The table lists gap between filled and empty levels, maximum shift of a host atom and outward shift of the neighbours for 12 point defects in crystals that contain oxygen. All values were calculated with PBE in the unnamed code.

```
crystal     crystal structure                                                     defect  gap between filled and empty levels (eV)  max. shift of a host atom (Å)  mean outward shift of neighbours (Å)
Sc2AsPO8                I-4m2                         P-on-As antisite, cell of 48 atoms                                      4.00                          0.156                                  -0.1
Li4SiO4                   P-1                  O vacancy (site 3 of 4), cell of 53 atoms                                      3.13                          0.158                                  -0.2
MnSnO3                    R-3                        Sn-on-Mn antisite, cell of 40 atoms                                      0.85                          0.196                                   0.1
ZnO                  wurtzite                                O vacancy, cell of 35 atoms                                      1.57                          0.211                                  -0.2
MgZn5O6                    Cm                  O vacancy (site 6 of 6), cell of 35 atoms                                      1.66                          0.212                                  -0.1
Na2CoSnO4                C2/m  O vacancy (next to 2 Co, 3 Na and 1 Sn), cell of 31 atoms                                      0.41                          0.223                                   0.0
Ba3Nb2ZnO9              P-3m1                               Nb vacancy, cell of 29 atoms                                      0.00                          0.295                                   0.2
Ba2CoH6O6              P2_1/c                  H vacancy (site 1 of 3), cell of 29 atoms                                      0.21                          0.385                                   0.3
LuScTa2O8                  C2                 Ta vacancy (site 1 of 2), cell of 23 atoms                                      0.00                          0.411                                   0.3
SrMn2O4                I4_1/a                               Sr vacancy, cell of 27 atoms                                      0.52                          0.670                                   0.2
Mg2Al3InO8                 Cm                  O vacancy (site 6 of 8), cell of 55 atoms                                      1.72                          0.678                                   0.0
CrPb2O5                  C2/m                 Pb vacancy (3-fold site), cell of 31 atoms                                      1.23                          0.931                                   0.5
```

The outward shift of the neighbours and the maximum shift of a host atom tend to rise together. The Nb vacancy in Ba3Nb2ZnO9 and the O vacancy in Mg2Al3InO8 go against the tendency. The outward shift of the neighbours is larger for the Nb vacancy in Ba3Nb2ZnO9, at 0.2 Å against 0.0 Å. Its maximum shift of a host atom is still smaller, at 0.295 Å against 0.678 Å. The largest maximum shift of a host atom belongs to the Pb vacancy in CrPb2O5. The smallest belongs to the P-on-As antisite in Sc2AsPO8.